For 16 crystals with the zinc-blende structure, the cohesive energy and lattice parameter a were computed at the AFQMC level with the unnamed code. The table gives the results.

| crystal | cohesive energy (eV/atom) | a (Å) |
|---|---|---|
| BeTe | 3.492 | 5.6314 |
| SiC | 6.468 | 4.3600 |
| AlAs | 3.884 | 5.6806 |
| BAs | 4.626 | 4.7791 |
| ZnS | 3.210 | 5.4051 |
| BeS | 4.571 | 4.8585 |
| GaAs | 3.391 | 5.6536 |
| CdTe | 2.295 | 6.5002 |
| BeO | 6.168 | 3.8154 |
| ZnSe | 2.866 | 5.6610 |
| BP | 5.263 | 4.5319 |
| InP | 3.390 | 5.8670 |
| ZnTe | 2.458 | 6.0864 |
| GeC | 5.463 | 4.5699 |
| BeSe | 4.085 | 5.1343 |
| GaP | 3.761 | 5.4368 |

At the top of the cohesive energy range stands SiC with 6.468 eV/atom. At the bottom stands CdTe with 2.295 eV/atom. Crystals with a larger lattice parameter a mostly have a lower cohesive energy. Compare AlAs and ZnS: the lattice parameter a is 5.6806 Å for AlAs and 5.4051 Å for ZnS, while the cohesive energy is 3.884 eV/atom and 3.210 eV/atom. Against the tendency, the cohesive energy of AlAs is higher. Going down the group in the series BeO 6.168 eV/atom, BeS 4.571 eV/atom, BeSe 4.085 eV/atom, BeTe 3.492 eV/atom, the cohesive energy decreases at every step. Averaged over the 3 crystals that contain tellurium, the cohesive energy is 2.748 eV/atom. The remaining crystals average 4.396 eV/atom.